VASP 6.6.1 calculations at the PBE level gave the effective electron mass, density, band gap and effective hole mass of the 12 crystals that contain tin listed here.

```
crystal       structure  electron mass (mₑ)  density (g/cm³)  band gap (eV)  hole mass (mₑ)
Si7GeSn2             Cm                0.26              3.6            0.3           0.153
GeSnO4             Pmmm                0.16              6.3            0.4           1.606
ZnCdSn2O4          P4mm                0.24              5.6            0.8           0.508
BaSr2Sn3O9        P-3m1                0.16              6.4            0.8           1.027
BaAl2SnO6          Imm2                0.26              5.9            1.0           0.934
Na2SnPbI6          P4/m                0.15              4.1            1.1           0.169
Si4SnC5           I-4m2                0.30              4.2            1.1           0.527
HfSnSO3              Cm                0.34              7.0            1.2           1.668
NaScSn2O6         I-42m                0.32              5.3            1.6           1.098
HfSn2Pb3O9       P4/mmm                0.32              9.2            1.7           1.721
Sc2GeSnO6            R3                0.84              4.9            2.1           2.237
Mg4HfSi2SnN8         P1                0.34              4.7            2.3           2.551
```

Sc2GeSnO6 has the largest effective electron mass in the table (0.84 mₑ), and Na2SnPbI6 has the smallest (0.15 mₑ). As a rule, a larger band gap goes with a larger effective electron mass in this table. Compare Na2SnPbI6 and Si7GeSn2: the band gap is 1.1 eV against 0.3 eV, the effective electron mass 0.15 mₑ against 0.26 mₑ, so Na2SnPbI6 combines a larger band gap with an effective electron mass that is smaller.